I ran CHGNet 0.3.0 calculations in the chgnet package for 10 point defects in crystals that contain sodium, and the table below gives the distance to the site's neighbours and change in volume per atom that came out of them.

```
crystal,crystal structure,defect,mean distance to neighbours (Å),change in volume (%)
NaMgBO3,C2/c,25% Ge,1.76,7.64
NaMnO2,C2/m,"Pt-doped, cell of 32 atoms",2.02,2.42
Na2TaNbO6,R3,"Zr-doped, cell of 40 atoms",2.13,1.71
NaCrO2,R-3m,"F-doped, cell of 28 atoms",2.20,2.13
NaTi2O3,P-3m1,8.33% F,2.27,1.25
Na3BiSe4,I-43m,"Ge-doped, cell of 32 atoms",2.39,0.36
Na6S2ClO8F,Fm-3m,"Sr-doped, cell of 36 atoms",2.49,3.57
Na2MgZnAs2,P-4m2,"Al-doped, −2% biaxial strain in the (001) plane, cell of 24 atoms",2.77,0.60
Na4AgCl5,Immm,"Te-doped, cell of 30 atoms",2.97,2.95
NaSbSe2,R-3m,"Br-doped, cell of 64 atoms",3.17,2.25
```

The distance to the site's neighbours and the change in volume per atom do not seem to be connected in any obvious way here.